Survey of elastic constant C12, elastic constant C11 and elastic constant C13 across crystals that contain scandium

The following 15 crystals that contain scandium were calculated with PET-OMat-S+D3(BJ). The program was UPET 0.3.1. The table shows their elastic constant C12, elastic constant C11 and elastic constant C13. Unlike the other columns, the mean atomic mass requires no calculation. The formula determines it.

```
crystal             C12 (GPa)  C11 (GPa)  C13 (GPa)  mean atomic mass (u)
ScN (P6_3/mmc)          164.1     229.18         84                  29.5
ScGaInN3 (P3m1)         144.7     347.26         99                  45.3
YScAlN3 (P3m1)          134.6     364.56         94                  33.8
YScGaN3 (P3m1)          134.2     329.12         91                  40.9
ScInN2 (P3m1)           114.5     216.36        101                  46.9
YScInN3 (P3m1)          108.3     338.56         93                  48.5
LaScO3 (P-6m2)          100.3     150.96         47                  46.4
YScN2 (I4_1/amd)         79.1     354.33         86                  40.5
ScInN2 (P4/mmm)          77.5     370.18        118                  46.9
Sc2AlGaN4 (P4/mmm)       70.3     453.82        119                  30.3
YScB2S6 (R-3)            65.0     131.33         56                  34.8
YScIn2N4 (P4mm)          64.5     308.10        118                  52.4
LaScB2S6 (R-3)           62.9     111.34         52                  39.8
Sc2SeS2 (P-3m1)          26.5      60.80         12                  46.6
ScAlCl6 (R3)             21.3      53.61          4                  35.6
```

The elastic constant C13 reaches its maximum for Sc2AlGaN4 and its minimum for ScAlCl6. The two values are 119 GPa and 4 GPa. Crystals with a higher elastic constant C13 tend to have a higher elastic constant C11 as well. The rule is not strict. Not every pair follows this. ScInN2 (P3m1) has an elastic constant C13 of 101 GPa, and YScN2 one of 86 GPa. The elastic constant C11 of ScInN2 (P3m1) is lower, however, at 216.36 GPa compared with 354.33 GPa. A single element changes in the series YScAlN3 94 GPa, YScGaN3 91 GPa, YScInN3 93 GPa, each time to the one below it. The elastic constant C13 rises at some steps and falls at others. We may divide the table into two groups. The 10 crystals that contain nitrogen have a mean elastic constant C13 of 100 GPa. The others have one of 34 GPa.